Values of net spin moment per atom, electron affinity and ionisation energy for single layers that contain chlorine

Below are 7 single layers that contain chlorine. Their net spin moment per atom, electron affinity and ionisation energy come from calculations with r2SCAN, run in GPAW 26.7.0. Before these calculations, each structure had been relaxed with PBEsol.

```
crystal    net moment per atom (μB)  electron affinity (eV)  ionisation energy (eV)
MnCdCl4                        0.83                     3.7                    6.76
MnPbI2Cl2                      0.83                     3.4                    6.30
CrCl3                          0.75                     4.6                    7.29
CrBr2Cl                        0.75                     4.6                    6.91
VCrCl6                         0.62                     5.8                    6.61
TiCl3                          0.25                     5.2                    5.50
IrRuCl6                        0.12                     5.8                    6.23
```

For most crystals here, the net spin moment per atom and the electron affinity change in opposite directions. A larger net spin moment per atom usually comes with a smaller electron affinity. The tendency does not hold everywhere. Take VCrCl6 and TiCl3. The net spin moment per atom of VCrCl6 is 0.62 μB and that of TiCl3 is 0.25 μB, so VCrCl6 has the larger net spin moment per atom. Even so, the electron affinity of VCrCl6 is larger than that of TiCl3, 5.8 eV compared with 5.2 eV.